Minimum direct gap, maximum zone-centre phonon frequency without LO shift, effective hole mass and volume per atom of crystals that contain silicon

The table lists the minimum direct gap, maximum zone-centre phonon frequency without LO shift, effective hole mass and volume per atom of 13 crystals that contain silicon. The values were calculated with r2SCAN in VASP 6.6.1.

| crystal | structure | minimum direct gap (eV) | max. phonon at Γ, no LO shift (cm⁻¹) | hole mass (mₑ) | volume per atom (Å³) |
|---|---|---|---|---|---|
| SiGe2 | I-4m2 | 0.717 | 408 | 0.128 | 21.8 |
| Si7Ge | P-4m2 | 0.884 | 509 | 0.207 | 20.4 |
| Ag2HgSiTe3S | Cm | 0.634 | 521 | 0.229 | 29.4 |
| MgSiAsP | I2_12_12_1 | 1.558 | 464 | 0.318 | 22.0 |
| SiC | zinc blende | 5.061 | 793 | 0.477 | 10.3 |
| Si5PbC6 | P31m | 2.930 | 895 | 0.619 | 11.4 |
| HfNiSi | half-Heusler | 1.416 | 308 | 0.622 | 15.8 |
| SiPb2O4 | I4/mmm | 2.531 | 686 | 0.817 | 13.0 |
| Si3N4 | P6_3/m | 5.198 | 1069 | 1.013 | 10.4 |
| Sr2SiO4 | I4/mmm | 5.142 | 622 | 1.116 | 12.0 |
| SiO2 | P4_12_12 | 6.333 | 1203 | 1.863 | 14.4 |
| MgSiO3 | R32 | 6.338 | 843 | 2.807 | 8.6 |
| SiO2 | I-42d | 6.526 | 1138 | 3.231 | 15.0 |

SiO2 (P4_12_12) has the highest maximum zone-centre phonon frequency without LO shift in the table (1203 cm⁻¹). The lowest belongs to HfNiSi (308 cm⁻¹). The minimum direct gap and the maximum zone-centre phonon frequency without LO shift tend to rise together. A larger minimum direct gap usually goes with a higher maximum zone-centre phonon frequency without LO shift.

HfNiSi and Ag2HgSiTe3S are an exception. HfNiSi has the larger minimum direct gap (1.416 eV against 0.634 eV). Yet its maximum zone-centre phonon frequency without LO shift is lower, at 308 cm⁻¹ against 521 cm⁻¹. The mean maximum zone-centre phonon frequency without LO shift is 898 cm⁻¹ for the 5 crystals that contain oxygen. It is 621 cm⁻¹ for the rest. The minimum direct gap is almost equal for SiO2 (P4_12_12) (6.333 eV) and MgSiO3 (6.338 eV). The maximum zone-centre phonon frequency without LO shift is not: 1203 cm⁻¹ against 843 cm⁻¹.